### A table of minimum direct gaps for crystals that contain nitrogen

This table gives calculated minimum direct gaps for 10 crystals that contain nitrogen. The calculations used LDA and were run in GPAW. Relaxation of the structures was done separately, with PBEsol. Unlike the other columns, the mean atomic mass needs no calculation. The formula gives it.

| crystal | structure | minimum direct gap (eV) | mean atomic mass (u) |
|---|---|---|---|
| LuScInN3 | Imm2 | 1.429 | 62.8 |
| GaIn2N3 | Cm | 0.231 | 56.9 |
| YScInN3 | I4mm | 0.574 | 48.5 |
| Al3Ga2InN6 | P3m1 | 1.245 | 34.9 |
| Si5SnN8 | R-3m | 2.412 | 26.5 |
| Si2GeN4 | P2_1/m | 3.816 | 26.4 |
| ScAlN2 | Pmmn | 0.791 | 25.0 |
| Al5GaN6 | P3m1 | 3.615 | 24.1 |
| Si3N4 | P6_3/m | 4.356 | 20.0 |
| BN | zinc blende | 8.726 | 12.4 |

The minimum direct gap is largest for BN (8.726 eV) and smallest for GaIn2N3 (0.231 eV). On the whole, the minimum direct gap drops as the mean atomic mass rises, though not in every case. LuScInN3 and YScInN3 go against this. LuScInN3 has the higher mean atomic mass (62.8 u against 48.5 u), yet its minimum direct gap is larger (1.429 eV against 0.574 eV). The mean minimum direct gap is 0.870 eV among the 4 crystals that contain indium and 3.953 eV among the others.